## Survey of Fermi velocity, degree of spin polarisation near the Fermi level and net spin moment per atom across crystals that contain cobalt

The Fermi velocity, degree of spin polarisation near the Fermi level and net spin moment per atom tabulated here were calculated for 9 crystals that contain cobalt. The calculations used PBEsol and were run in Quantum ESPRESSO. The crystal structures were relaxed beforehand with PBE, a different method from the one used for the values here.

```
crystal	structure	mean Fermi velocity (×10⁵ m/s)	degree of spin polarisation (%)	net moment per atom (μB)
CoPt	CsCl type	2.3	88.5	1.176
CoNi2Pd	Cmmm	2.4	77.4	0.889
MnFeCoNi	Pmmm	2.5	61.4	2.170
Co2NiCu	Pmm2	2.5	69.0	1.006
FeCo2Ni	R-3m	2.6	70.2	1.632
FeCo2Ni	Cmmm	3.0	67.6	1.654
FeCo3	Cu3Au type	3.5	68.8	1.887
CoCu2	I4/mmm	3.5	63.8	0.561
CoCu	P-3m1	5.0	39.9	0.825
```

The degree of spin polarisation near the Fermi level and the Fermi velocity broadly move in opposite directions: entries whose degree of spin polarisation near the Fermi level is higher mostly have a Fermi velocity that is lower. One departure from the trend involves FeCo3 and MnFeCoNi. The degree of spin polarisation near the Fermi level is 68.8 % for FeCo3 and 61.4 % for MnFeCoNi, whereas the Fermi velocity is 3.5 ×10⁵ m/s and 2.5 ×10⁵ m/s respectively, so the Fermi velocity of FeCo3 is higher despite its higher degree of spin polarisation near the Fermi level.